Calculations with MACE-MPA-0+D3(BJ) in MACE 0.3.16 provided the longitudinal speed of sound and minimum optical phonon frequency of 17 crystals of space group P2/m, which are summarized in the table below. The mean atomic mass requires no calculation of the crystal. It is obtained from the formula alone.

```
crystal,mean atomic mass (u),longitudinal speed of sound (km/s),min. optical phonon at Γ (cm⁻¹)
Sc2AlInN4,36,8.603,141
HfSi2GeO8,36,8.498,135
Mg4TiSnO8,28,7.920,-89
Mg4GeSnO8,30,7.527,122
Mg4ZrSnO8,31,7.431,99
BaSrP4O12,30,7.419,84
Y2ScInN4,49,7.325,112
HfGeSn2O8,51,6.671,93
BaSrAs4O12,40,6.091,66
ScInCu2O4,44,5.734,68
GaInCu2O4,47,5.607,78
LiCu7O4,43,4.782,52
BaSrBi4O12,70,3.873,37
TlCu7O4,59,3.533,37
TiPtSe2S2,78,3.111,-75
Sb4Te4SeS,111,2.975,50
As4Te4SeS,92,2.489,51
```

The minimum optical phonon frequency ranges from −89 cm⁻¹ for Mg4TiSnO8 to 141 cm⁻¹ for Sc2AlInN4. When the crystals are compared pairwise, the one with the higher longitudinal speed of sound mostly has the higher minimum optical phonon frequency too. Against this trend, Mg4TiSnO8 has a higher longitudinal speed of sound than GaInCu2O4 (7.920 km/s versus 5.607 km/s), and still the minimum optical phonon frequency of Mg4TiSnO8 is lower: −89 cm⁻¹ against 78 cm⁻¹. Crystals that contain germanium, of which there are 3, show a mean minimum optical phonon frequency of 117 cm⁻¹, while the other crystals average 51 cm⁻¹.

In the table of phonon frequencies, a negative value stands for an imaginary frequency. Where one appears, the structure is not stable in this form.